Table of calculated formation energy and volume per atom: crystals of space group Pm that contain phosphorus

For 10 crystals of space group Pm that contain phosphorus, the formation energy and volume per atom were calculated with PBEsol using VASP, and the results are given in the table. The mean atomic mass is not a result of the calculations but follows directly from the chemical formula.

| crystal | mean atomic mass (u) | formation energy (eV/atom) | volume per atom (Å³) |
|---|---|---|---|
| Ga3In5Sb5P3 | 92.81 | -0.09 | 28.711 |
| In6Sb2AsP3 | 91.69 | -0.12 | 28.721 |
| In4SbAsP2 | 89.74 | -0.13 | 28.315 |
| TaNbP2 | 83.95 | -0.45 | 17.538 |
| Al2Ga5InSb2P6 | 59.17 | -0.27 | 22.765 |
| Al2In2AsP3 | 56.43 | -0.34 | 23.471 |
| FeNiP2Br2 | 56.05 | -0.28 | 16.681 |
| Al2GaInAsP3 | 50.79 | -0.39 | 22.138 |
| AlGa2BP4 | 37.64 | -0.30 | 17.819 |
| AlGa2BP2N2 | 33.40 | -0.41 | 13.412 |

- In most cases, the volume per atom is larger where the mean atomic mass is higher.
- An exception to this tendency is provided by TaNbP2 and Al2In2AsP3: TaNbP2 has the higher mean atomic mass of the two (83.95 u against 56.43 u), yet its volume per atom (17.538 Å³) is smaller than that of Al2In2AsP3 (23.471 Å³).
- Averaged over the 6 crystals that contain indium, the volume per atom is 25.687 Å³. For the other crystals, the average is 16.363 Å³.
- Values of the volume per atom range from 13.412 Å³ for AlGa2BP2N2 to 28.721 Å³ for In6Sb2AsP3.
- The volume per atom of Al2In2AsP3 is 23.471 Å³, that of FeNiP2Br2 is 16.681 Å³, although their mean atomic masses are close, at 56.43 u and 56.05 u.